# Crystals that contain rhodium and their calculated shear modulus, Poisson's ratio and Drude plasma energy

Calculations with PBE in VASP 6.6.1 give the shear modulus, Poisson's ratio and Drude plasma energy for the 6 crystals that contain rhodium in the table below.

| crystal | shear modulus (GPa) | Poisson's ratio | Drude plasma energy (eV) |
|---|---|---|---|
| Ni3Rh (Cu3Au type) | 91.0 | 0.3032 | 6.10 |
| Al3Rh (Cu3Au type) | 45.3 | 0.3519 | 5.62 |
| AlRh (CsCl type) | 91.5 | 0.2985 | 4.84 |
| Al3Rh2Ir (P-3m1) | 98.8 | 0.2948 | 4.69 |
| Al3CoRh2 (P-3m1) | 100.9 | 0.2740 | 4.46 |
| ScRh3B (Pm-3m) | 98.6 | 0.2864 | 3.67 |

The Drude plasma energy is highest for Ni3Rh, at 6.10 eV, and lowest for ScRh3B, at 3.67 eV. As a rule of thumb, a higher Drude plasma energy goes with a higher Poisson's ratio in this table, with some exceptions. Ni3Rh and Al3Rh go against the tendency. Although the Drude plasma energy of Ni3Rh is higher (6.10 eV versus 5.62 eV), its Poisson's ratio is lower than that of Al3Rh (0.3032 versus 0.3519).